**Values of band gap and surface energy for films that contain cadmium**

The following 20 films that contain cadmium are shown with band gap and surface energy. The calculations used r2SCAN and were run in GPAW.

<table>
<tr><th>crystal</th><th>crystal structure</th><th>film</th><th>band gap (eV)</th><th>surface energy (J/m²)</th></tr>
<tr><td>CdF2(111)</td><td>fluorite</td><td>6.2 Å</td><td>4.015</td><td>0.5</td></tr>
<tr><td>Cd3SeS2(010)</td><td>Imm2</td><td>12.6 Å</td><td>1.654</td><td>0.5</td></tr>
<tr><td>Cd5HgS6(010)</td><td>Cm</td><td>6.3 Å</td><td>1.894</td><td>0.5</td></tr>
<tr><td>CdSiSbN(11-20)</td><td>P3m1</td><td>9.8 Å</td><td>0.976</td><td>0.4</td></tr>
<tr><td>ZnCd2TeSe2(11-20)</td><td>P3m1</td><td>4.4 Å</td><td>2.385</td><td>0.3</td></tr>
<tr><td>BaCdPF(100)</td><td>P4/nmm</td><td>10.9 Å</td><td>1.216</td><td>0.7</td></tr>
<tr><td>CdGeAs2(110)</td><td>I-42d</td><td>8.6 Å</td><td>0.815</td><td>0.6</td></tr>
<tr><td>CdO(001)</td><td>rock salt</td><td>11.8 Å</td><td>0.194</td><td>0.8</td></tr>
<tr><td>ZnBeCdSe3(11-20)</td><td>P3m1</td><td>4.0 Å</td><td>2.947</td><td>0.2</td></tr>
<tr><td>CaCd2P2(11-20)</td><td>P-3m1</td><td>6.5 Å</td><td>0.777</td><td>0.9</td></tr>
<tr><td>CdHgSeS(11-20)</td><td>R3m</td><td>8.6 Å</td><td>1.388</td><td>0.3</td></tr>
<tr><td>CdP2(010)</td><td>Pna2_1</td><td>11.0 Å</td><td>1.075</td><td>0.8</td></tr>
<tr><td>Cd2TeSe(110)</td><td>Pmn2_1</td><td>8.0 Å</td><td>1.301</td><td>0.5</td></tr>
<tr><td>CdS(10-10)</td><td>NiAs type</td><td>9.9 Å</td><td>1.068</td><td>0.6</td></tr>
<tr><td>ScCd3(0001)</td><td>P6_3/mmc</td><td>4.8 Å</td><td>0.000</td><td>0.9</td></tr>
<tr><td>CdCl2(001)</td><td>Pnnm</td><td>9.7 Å</td><td>3.067</td><td>0.4</td></tr>
<tr><td>BeCd4Te3Se2(010)</td><td>Cm</td><td>8.7 Å</td><td>2.005</td><td>0.3</td></tr>
<tr><td>MgZnCdO3(100)</td><td>P2_1/m</td><td>5.5 Å</td><td>0.000</td><td>1.9</td></tr>
<tr><td>ZnCdSe2(11-20)</td><td>P3m1</td><td>4.1 Å</td><td>2.804</td><td>0.3</td></tr>
<tr><td>CdZnS2(11-20)</td><td>R3m</td><td>5.9 Å</td><td>2.435</td><td>0.5</td></tr>
</table>

Where the surface energy is higher, the band gap is mostly smaller. Compare CdF2(111) and CdHgSeS(11-20). The surface energy is higher for CdF2(111) (0.5 J/m²) than for CdHgSeS(11-20) (0.3 J/m²). The band gap is larger for CdF2(111) (4.015 eV) than for CdHgSeS(11-20) (1.388 eV). Cd3SeS2(010) against CdSiSbN(11-20) is a further exception. For Cd3SeS2(010) the surface energy is 0.5 J/m², for CdSiSbN(11-20) it is 0.4 J/m², so Cd3SeS2(010) has the higher surface energy. The band gap of Cd3SeS2(010) is 1.654 eV, which is larger than 0.976 eV.